# Computed maximum atomic spin moment, work function and density of states near the Fermi level of selected films that contain iron

The table lists the maximum atomic spin moment, work function and density of states near the Fermi level of 9 films that contain iron, calculated with WC in GPAW. Input structures were relaxed with PBE in a separate step.

| crystal | crystal structure | film | max. spin moment of an atom (μB) | work function (eV) | DOS within 0.2 eV of the Fermi level (states/eV per atom) |
|---|---|---|---|---|---|
| Fe2Sb3As(010) | – | 13 Å, As at the surface | 1.412 | 4.507 | 0.651 |
| FeSb2(010) | Pnnm | 9.8 Å | 1.972 | 4.668 | 0.797 |
| Fe3Co2(001) | – | 7 Å, Co at the surface | 2.424 | 3.445 | 1.032 |
| FeNi2Ru(101) | – | 8 Å, Ru at the surface | 2.643 | 5.283 | 1.207 |
| Fe3Ni(111) | Cu3Au type | 8.3 Å | 2.699 | 4.914 | 1.237 |
| Fe2TeSe(11-20) | P-6m2 | 8.0 Å | 2.717 | 4.897 | 1.548 |
| FeNi(101) | – | 8 Å, Fe at the surface | 2.779 | 4.988 | 0.931 |
| FeNiCu3(001) | – | 11 Å, Fe at the surface | 2.839 | 4.092 | 0.734 |
| Fe2O3(0001) | R-3c | 8.9 Å | 3.346 | 3.365 | 1.006 |

The data give no consistent trend linking maximum atomic spin moment to density of states near the Fermi level. Among the listed crystals, maximum atomic spin moment is largest for Fe2O3(0001) (3.346 μB) and smallest for Fe2Sb3As(010) (1.412 μB).